Table of point defects in crystals that contain sodium: gap between filled and empty levels and maximum atomic spin moment

The table lists the gap between filled and empty levels and maximum atomic spin moment of 9 point defects in crystals that contain sodium. All values were calculated with SCAN in VASP. For the structures, an earlier relaxation with r2SCAN was used.

```
crystal    crystal structure                                     defect  gap between filled and empty levels (eV)  max. spin moment of an atom (μB)
Na2CdSiO4             C222_1                 Ga-doped, cell of 32 atoms                                       0.0                              0.16
NaH                rock salt                 Sn-doped, cell of 32 atoms                                       0.0                              0.28
Na2MoO4               spinel                 Ta-doped, cell of 56 atoms                                       0.0                              0.20
KNa2AsO4               I-42m                 Si-doped, cell of 32 atoms                                       0.0                              0.21
Na14Mn2O9                P-3  O vacancy (site 2 of 3), cell of 24 atoms                                       0.4                              4.34
NaNO3                   R-3c                 Hg-doped, cell of 40 atoms                                       0.5                              0.43
KNa4Cl5                 R-3m                 Cd-doped, cell of 30 atoms                                       0.7                              0.38
NaReO4                I4_1/a                                    6.25% N                                       1.0                              0.53
NaNO2                   Imm2                                      25% C                                       1.5                              0.29
```

In most cases, a larger gap between filled and empty levels goes with a larger maximum atomic spin moment. Exceptions may occur. Against this tendency, the maximum atomic spin moment of NaNO2 with 25% C (0.29 μB) is smaller than that of the O vacancy in Na14Mn2O9 (4.34 μB), although NaNO2 with 25% C has a larger gap between filled and empty levels (1.5 eV against 0.4 eV). The maximum atomic spin moment ranges from 0.16 μB for Ga-doped Na2CdSiO4 to 4.34 μB for the O vacancy in Na14Mn2O9.